**Computed work function and density of states near the Fermi level of films that contain hafnium**

The following work function and density of states near the Fermi level of 7 films that contain hafnium were calculated with GPAW at the PBEsol level.

| crystal | crystal structure | film | work function (eV) | DOS within 0.2 eV of the Fermi level (states/eV per atom) |
|---|---|---|---|---|
| HfTiCN(110) | P4/mmm | 6.7 Å | 3.1 | 0.274 |
| Zr2HfN3(001) | Immm | 19.3 Å | 2.9 | 0.389 |
| Hf2AsP(11-20) | P6_3/mmc | 5.5 Å | 4.1 | 0.407 |
| SrHfRu4Si4(010) | C2/m | 8.3 Å | 4.3 | 0.736 |
| HfCoNiSi2(100) | I-4m2 | 7.4 Å | 4.5 | 0.739 |
| HfCu(110) | CsCl type | 6.8 Å | 4.1 | 1.386 |
| Hf3Ta(10-10) | – | 11 Å, Ta at the surface | 4.8 | 1.465 |

Among these crystals, the largest work function belongs to Hf3Ta(10-10) and the smallest work function to Zr2HfN3(001). In general, the density of states near the Fermi level is higher where the work function is larger. Compare SrHfRu4Si4(010) with HfCu(110): the work function is 4.3 eV against 4.1 eV, while the density of states near the Fermi level is 0.736 states/eV per atom against 1.386 states/eV per atom, so the density of states near the Fermi level of SrHfRu4Si4(010) is lower despite its larger work function.